**Films with (110) faces: calculated ionisation energy, surface energy, minimum direct gap and electron affinity**

For 9 films with (110) faces I computed ionisation energy, surface energy, minimum direct gap and electron affinity at the PBEsol level in ABINIT 10.8.3. The table gives the values.

```
crystal      crystal structure    film  ionisation energy (eV)  surface energy (J/m²)  minimum direct gap (eV)  electron affinity (eV)
BP(110)            zinc blende  16.0 Å                     5.5                   2.21                    1.389                    5.21
AlP(110)           zinc blende  11.6 Å                     5.7                   1.00                    1.607                    4.60
ZrHfO4(110)             I4_1/a   3.6 Å                     6.1                   0.98                    3.734                    2.47
GaP(110)           zinc blende   3.8 Å                     5.6                   0.70                    1.998                    3.81
NaBr(110)            rock salt   6.3 Å                     5.8                   0.31                    3.459                    2.31
CdSe(110)          zinc blende   4.3 Å                     5.7                   0.29                    1.869                    3.85
RbH(110)             rock salt   4.2 Å                     3.3                   0.24                    2.759                    0.88
NaI(110)             rock salt   9.1 Å                     5.7                   0.22                    3.292                    2.42
CsI(110)             rock salt   8.1 Å                     5.0                   0.16                    3.291                    1.72
```

The electron affinity and the surface energy tend to rise together: a larger electron affinity usually comes with a higher surface energy. CdSe(110) and ZrHfO4(110) are an exception. CdSe(110) has the larger electron affinity (3.85 eV against 2.47 eV). Yet its surface energy is lower, at 0.29 J/m² against 0.98 J/m². The highest surface energy in the table belongs to BP(110) (2.21 J/m²), the lowest to CsI(110) (0.16 J/m²). I separated the 3 crystals that contain phosphorus from the rest. Their mean surface energy is 1.30 J/m², that of the rest 0.37 J/m².